# Density of states near the Fermi level and mean nearest-neighbour distance of crystals of space group I4/mmm from calculation

For 12 crystals of space group I4/mmm, the density of states near the Fermi level and mean nearest-neighbour distance given in the table were obtained from revPBE calculations performed with SIESTA. Unlike the other columns, the mean atomic mass was obtained from the formula rather than from the calculations.

```
crystal   DOS within 0.2 eV of the Fermi level (states/eV per atom)  mean atomic mass (u)  mean nearest-neighbour distance (Å)
Hg                                                              0.2                200.59                                3.173
BaRu2Bi2                                                        0.4                151.49                                2.929
W3Mo2                                                           0.5                148.68                                2.760
ScAu2                                                           0.4                146.30                                2.906
Ti2W3                                                           1.2                129.45                                2.749
NaYBi                                                           0.4                106.96                                3.186
BaRu2P2                                                         0.3                 80.28                                2.573
HfNi2Si2                                                        0.5                 70.41                                2.409
ZrCo2Si2                                                        0.5                 53.05                                2.392
Al2Mo                                                           1.0                 49.97                                2.705
Sr2VO4                                                          0.3                 41.45                                2.132
TiH2                                                            0.5                 16.63                                1.927
```

A larger mean nearest-neighbour distance is mostly found in crystals whose mean atomic mass is also higher. For W3Mo2 and NaYBi the tendency does not hold. With 148.68 u, the mean atomic mass of W3Mo2 is higher than the 106.96 u of NaYBi, yet its mean nearest-neighbour distance, 2.760 Å, is smaller than 3.186 Å. A further exception concerns HfNi2Si2 and Al2Mo: although HfNi2Si2 has the higher mean atomic mass (70.41 u against 49.97 u), its mean nearest-neighbour distance of 2.409 Å is smaller than the 2.705 Å found for Al2Mo. The mean nearest-neighbour distance ranges from 1.927 Å for TiH2 to 3.186 Å for NaYBi.